**Minimum direct gap and effective electron mass of crystals of three elements**

The minimum direct gap and effective electron mass of 19 crystals of three elements are shown below. They were computed with VASP 6.6.1 at the optB86b-vdW level. The calculations used structures relaxed beforehand with PBE.

```json
[
  {"crystal": "Y4GaN5 (R3m)", "minimum direct gap (eV)": 1.2, "electron mass (mₑ)": 0.2},
  {"crystal": "AlInO3 (R32)", "minimum direct gap (eV)": 2.6, "electron mass (mₑ)": 0.3},
  {"crystal": "SiGe5N8 (Pm)", "minimum direct gap (eV)": 2.2, "electron mass (mₑ)": 0.3},
  {"crystal": "Ge2SiN4 (I-42d)", "minimum direct gap (eV)": 2.4, "electron mass (mₑ)": 0.3},
  {"crystal": "Sc4GaN5 (R-3m)", "minimum direct gap (eV)": 1.4, "electron mass (mₑ)": 0.3},
  {"crystal": "HfGeO4 (I4_1md)", "minimum direct gap (eV)": 1.8, "electron mass (mₑ)": 0.3},
  {"crystal": "Au2PbS3 (Cc)", "minimum direct gap (eV)": 0.3, "electron mass (mₑ)": 0.4},
  {"crystal": "LuAlO3 (R32)", "minimum direct gap (eV)": 4.2, "electron mass (mₑ)": 0.4},
  {"crystal": "TaSbO4 (Cmmm)", "minimum direct gap (eV)": 1.0, "electron mass (mₑ)": 0.5},
  {"crystal": "YAlO3 (R32)", "minimum direct gap (eV)": 4.3, "electron mass (mₑ)": 0.5},
  {"crystal": "Si9Ge3N16 (P1)", "minimum direct gap (eV)": 3.8, "electron mass (mₑ)": 0.5},
  {"crystal": "KYF4 (R-3m)", "minimum direct gap (eV)": 7.1, "electron mass (mₑ)": 0.6},
  {"crystal": "Hf2SiN4 (I-42d)", "minimum direct gap (eV)": 1.7, "electron mass (mₑ)": 0.6},
  {"crystal": "HfSiO4 (Pmc2_1)", "minimum direct gap (eV)": 4.8, "electron mass (mₑ)": 0.6},
  {"crystal": "AlBiO3 (R32)", "minimum direct gap (eV)": 1.3, "electron mass (mₑ)": 0.6},
  {"crystal": "Zr3HfO8 (Pmmm)", "minimum direct gap (eV)": 3.4, "electron mass (mₑ)": 0.9},
  {"crystal": "NaNbO3 (R3c)", "minimum direct gap (eV)": 2.9, "electron mass (mₑ)": 1.0},
  {"crystal": "GeSe4C (Cc)", "minimum direct gap (eV)": 1.2, "electron mass (mₑ)": 1.3},
  {"crystal": "AlBi3O6 (R3)", "minimum direct gap (eV)": 2.5, "electron mass (mₑ)": 1.5}
]
```

Of the crystals in the table, KYF4 has the largest minimum direct gap, at 7.1 eV. Au2PbS3 has the smallest, at 0.3 eV. No clear link between the minimum direct gap and the effective electron mass appears in these data. The 3 crystals that contain yttrium have a mean minimum direct gap of 4.2 eV. The others have a mean of 2.3 eV.